Table of band gap and maximum atomic spin moment for films that contain oxygen

We calculated the band gap and maximum atomic spin moment of 10 films that contain oxygen with HSE06. The runs were done in the unnamed plane-wave code. The table shows the results.

| crystal | crystal structure | film | band gap (eV) | max. spin moment of an atom (μB) |
|---|---|---|---|---|
| Ba2CuP2O8(001) | C2/m | 13.2 Å | 3.6 | 0.77 |
| NiWO4(010) | P2/c | 16.9 Å | 3.6 | 1.76 |
| CoAs2O6(11-20) | P-31m | 9.6 Å | 3.6 | 2.73 |
| BaY2NiO5(100) | Immm | 3.7 Å | 3.5 | 1.69 |
| MgVO3(110) | Cmcm | 18.6 Å | 3.5 | 0.78 |
| CuWO4(001) | P2/c | 5.0 Å | 3.2 | 0.77 |
| NiMoO4(110) | Cmcm | 14.1 Å | 3.1 | 1.76 |
| Nb2Cu3O8(001) | P-1 | 17.3 Å | 3.0 | 0.76 |
| MoO2(311) | fluorite | 8.9 Å | 1.9 | 1.44 |
| Mg4VO5(001) | I4/m | 4.2 Å | 1.5 | 2.41 |

The maximum atomic spin moment is largest for CoAs2O6(11-20) (2.73 μB) and smallest for Nb2Cu3O8(001) (0.76 μB). In this table, the band gap does not follow the maximum atomic spin moment in any clear way. Mean maximum atomic spin moment of the 3 crystals that contain copper: 0.77 μB. Mean maximum atomic spin moment of the others: 1.80 μB.